# Computed shear modulus, volume per atom and longitudinal speed of sound of crystals that contain tantalum

For 9 crystals that contain tantalum, shear modulus, volume per atom and longitudinal speed of sound were calculated with SevenNet-l3i5 in SevenNet and are tabulated below.

```
crystal             shear modulus (GPa)  volume per atom (Å³)  longitudinal speed of sound (km/s)
TaIr3 (Cu3Au type)               114.20                15.151                                4.85
ScTaO4 (Pnc2)                     67.28                11.968                                6.13
BaNaZrTaO6 (F-43m)                81.58                14.082                                6.64
Li2TaNbO6 (Pmm2)                  56.82                12.937                                6.25
TiTaCo6 (P-6m2)                   56.41                11.875                                5.36
TiTaMoSi6 (P2)                    64.18                14.139                                6.37
YTaO4 (Pmn2_1)                    18.42                22.419                                5.50
BaTaNO2 (P4mm)                    79.80                14.467                                5.26
Sr3LiTaO6 (R-3c)                  47.60                14.533                                5.24
```

The shear modulus ranges from 18.42 GPa for YTaO4 to 114.20 GPa for TaIr3. The volume per atom appears unrelated to the shear modulus within this set.